All values in this table were calculated with LDA, using SIESTA. It covers the density, formation energy, elastic constant C44 and elastic constant C12 of 9 crystals of three elements.

```
crystal     structure  density (g/cm³)  formation energy (eV/atom)  C44 (GPa)  C12 (GPa)
Ni2TeSe          P4mm            7.593                       -0.10       34.1         58
InAgSe2         I-42d            5.849                       -0.33       19.8         60
LiCdN    half-Heusler            6.119                       -0.33       17.0         53
Na6BiSb         P-6m2            3.459                       -0.46        8.8         17
Al2TeSe         P-6m2            3.980                       -0.50        8.8         23
ZrTaC2         P4/mmm           10.663                       -0.86      188.6        213
YAsO4        I4_1/amd            4.930                       -2.63       60.7         47
KNbO3             R3m            4.789                       -3.01       54.4        131
TiSiO4          F-43m            1.914                       -3.13       35.1        111
```

Crystals with a higher elastic constant C44 generally had a higher elastic constant C12 as well. YAsO4 and InAgSe2 went against this trend. YAsO4 had the higher elastic constant C44 of the two (60.7 GPa against 19.8 GPa), yet its elastic constant C12 was lower: 47 GPa against 60 GPa.